We now look at 6 crystals of space group C222 that contain oxygen. Their minimum direct gaps, as given below, come from HSE06@PBE calculations carried out in GPAW. All structures had first been relaxed with LDA, and the calculations were then done on those structures. Unlike the other columns, the mean atomic mass needs no calculation of the crystal. The formula fixes it.

```
crystal,mean atomic mass (u),minimum direct gap (eV)
Si2GeO6,25.0,6.8
SnC2O6,26.5,3.8
Si2SnO6,30.1,5.3
HfSi2O6,36.7,7.0
Ge2SnO6,40.0,4.6
Zr3HfO8,48.3,6.1
```

In this table, the mean atomic mass and the minimum direct gap show no clear relation to each other. The largest minimum direct gap in the table belongs to HfSi2O6 (7.0 eV). The smallest minimum direct gap belongs to SnC2O6 (3.8 eV).